# Crystals of the CsCl type that contain palladium and their formation energy and lattice parameter a

All entries are calculated values: the formation energy and lattice parameter a of 6 crystals of the CsCl type that contain palladium, computed with PET-MAD-S 1.6 using UPET.

| crystal | formation energy (eV/atom) | a (Å) |
|---|---|---|
| CuPd | -0.1292 | 2.98 |
| PdBi | -0.1800 | 3.49 |
| TiPd | -0.4656 | 3.16 |
| CaPd | -0.6833 | 3.50 |
| MgPd | -0.7361 | 3.15 |
| AlPd | -0.8974 | 3.05 |

No clear relation between lattice parameter a and formation energy is apparent in this table. The largest lattice parameter a in the table belongs to CaPd (3.50 Å), the smallest lattice parameter a to CuPd (2.98 Å). Although the lattice parameter a of PdBi, 3.49 Å, is almost equal to that of CaPd, 3.50 Å, their formation energies differ clearly, at -0.1800 eV/atom and -0.6833 eV/atom.